## Computed maximum zone-centre phonon frequency without LO shift and lattice parameter a for crystals with the rutile structure

What follows are the calculated maximum zone-centre phonon frequency without LO shift and lattice parameter a of 10 crystals with the rutile structure. The method was HSE06, and the program was the unnamed code. The mean atomic mass comes from the formula alone, not from the calculations.

| crystal | max. phonon at Γ, no LO shift (cm⁻¹) | a (Å) | mean atomic mass (u) |
|---|---|---|---|
| TiSe2 | 332 | 6.1720 | 68.6 |
| TiS2 | 413 | 5.8494 | 37.3 |
| VS2 | 439 | 5.6880 | 38.4 |
| RuSe2 | 293 | 5.5728 | 86.3 |
| RuS2 | 490 | 5.2826 | 55.1 |
| Ti2N | 661 | 4.9117 | 36.6 |
| SnO2 | 776 | 4.7553 | 50.2 |
| TiO2 | 829 | 4.5811 | 26.6 |
| IrO2 | 770 | 4.4720 | 74.7 |
| GeO2 | 866 | 4.4086 | 34.9 |

The lattice parameter a is largest for TiSe2 (6.1720 Å) and smallest for GeO2 (4.4086 Å). As a rule, the maximum zone-centre phonon frequency without LO shift is lower where the lattice parameter a is larger. TiS2 and RuSe2 break the pattern. The lattice parameter a of TiS2, 5.8494 Å, is larger than the 5.5728 Å of RuSe2. Even so, its maximum zone-centre phonon frequency without LO shift is higher: 413 cm⁻¹ against 293 cm⁻¹. Crystals that contain oxygen number 4 here. They have a mean lattice parameter a of 4.5542 Å, while the others have one of 5.5794 Å.